### Table of defect formation energy and maximum shift of a host atom for point defects in crystals that contain germanium

We calculated the defect formation energy and maximum shift of a host atom of 12 point defects in crystals that contain germanium with SevenNet-0+D3(BJ), using SevenNet 0.13.0. The results are listed below.

```
crystal	crystal structure	defect	defect formation energy (eV)	max. shift of a host atom (Å)
Si2GeO6	C2	Li interstitial, cell of 37 atoms	-1.27	0.17
Ge2CO2	I-4m2	C vacancy, cell of 24 atoms	-0.01	0.18
GeSn3Se6S2	P-3m1	H interstitial, cell of 37 atoms	0.01	0.51
GeSn3Se4S4	P-3m1	Ge interstitial, cell of 37 atoms	0.11	0.38
Si5GeN8	I-4	H interstitial, cell of 29 atoms	0.65	0.11
La3AgGeS7	P6_3	S vacancy (site 3 of 3), cell of 23 atoms	1.91	0.39
MgGeN2	P3m1	N vacancy (next to 3 Ge and 1 Mg), +2% biaxial strain in the (0001) plane, cell of 35 atoms	2.06	0.08
GeO2	P4_2/mnm	O vacancy, cell of 23 atoms	2.42	0.11
Si3GeO8	Cmmm	Ge-on-Si antisite (site 2 of 2), cell of 24 atoms	3.28	0.09
Si2GeN4	P2_1/m	N interstitial, cell of 29 atoms	3.66	0.87
HfGe2SnO8	Cmm2	O vacancy (site 2 of 4), cell of 23 atoms	4.90	0.60
Si3Ge3N8	Pm	Si vacancy (site 3 of 3), cell of 27 atoms	11.16	0.39
```

Of all entries, the Si vacancy in Si3Ge3N8 has the highest defect formation energy (11.16 eV) and the Li interstitial in Si2GeO6 the lowest defect formation energy (−1.27 eV). The defect formation energy does not follow the maximum shift of a host atom in any clear way here. The mean defect formation energy is 4.38 eV among the 4 crystals that contain nitrogen and 1.42 eV among the rest.